Computed volume per atom and density for crystals of four elements

Values for volume per atom and density of 10 crystals of four elements come from GFN1-xTB calculations run in tblite 0.8.0. The mean atomic mass column is taken from the formula, not calculated.

```
crystal             volume per atom (Å³)  density (g/cm³)  mean atomic mass (u)
Co2Ni2Si7Sn (Fmm2)                14.386             5.30                    46
Al5AsP3N (R3m)                    19.747             2.66                    32
Si7Ge2Sn2C (Cm)                   21.430             3.82                    49
Si3Ge4Sn2C (R3m)                  22.200             4.67                    62
AlGaAsP (P-4m2)                   22.230             3.78                    51
Al4GaSbAs4 (R3m)                  22.954             4.33                    60
AlGa5As4P2 (R3)                   23.062             4.42                    61
Ga7InAs3P5 (Cm)                   23.172             4.40                    61
In6As4PN (Pm)                     25.269             5.66                    86
In4SbAs2P (Amm2)                  29.152             5.42                    95
```

A larger volume per atom usually goes with a higher mean atomic mass. Compare Al4GaSbAs4 and Si3Ge4Sn2C: the volume per atom of Al4GaSbAs4 is larger (22.954 Å³ against 22.200 Å³), while its mean atomic mass is lower (60 u against 62 u). In4SbAs2P tops the table in volume per atom with 29.152 Å³, while Co2Ni2Si7Sn sits at the bottom with 14.386 Å³.